Here you find 12 crystals of two elements with their elastic constant C12 and Poisson's ratio, each calculated with PET-OMat-S in UPET 0.3.1.

| crystal | structure | C12 (GPa) | Poisson's ratio |
|---|---|---|---|
| GeO2 | Pa-3 | 139 | 0.249 |
| CdSe | rock salt | 39 | 0.291 |
| LaN | rock salt | 77 | 0.267 |
| Cu7Au | Fm-3m | 127 | 0.362 |
| TiAs | P6_3/mmc | 74 | 0.256 |
| BaLi2 | P6/mmm | 7 | 0.291 |
| Al2S3 | R-3c | 64 | 0.274 |
| CuI | zinc blende | 36 | 0.366 |
| TiAu | CsCl type | 128 | 0.417 |
| NaN3 | R-3m | 8 | 0.353 |
| TaS4 | P4/mcc | 24 | 0.164 |
| ZnS | P4_2/mnm | 37 | 0.309 |

In this table the Poisson's ratio does not follow the elastic constant C12 in any clear way.